Here we collect calculated volume per atom and lattice parameter c for 6 crystals of space group P-62m that contain aluminium. The calculations used LAK and were run in VASP. Keep in mind that the mean atomic mass is taken from the formula and is not an outcome of the calculations.

```
crystal	volume per atom (Å³)	c (Å)	mean atomic mass (u)
HfAlNi	15.9	3.455	88.1
YAlNi	18.7	3.961	58.2
Al2Ni	13.3	2.859	37.6
Al2Ir	14.5	2.988	82.1
Al	16.2	2.822	27.0
Al2Pd	15.3	2.979	53.5
```

- The lattice parameter c ranges from 2.822 Å for Al to 3.961 Å for YAlNi.
- The mean atomic mass and the lattice parameter c tend to go together in this table: a higher mean atomic mass usually comes with a larger lattice parameter c.
- HfAlNi and YAlNi go against this trend. HfAlNi has the higher mean atomic mass of the two (88.1 u against 58.2 u), yet its lattice parameter c (3.455 Å) is smaller than that of YAlNi (3.961 Å).
- The mean lattice parameter c is 3.425 Å for the 3 crystals that contain nickel and 2.930 Å for all others.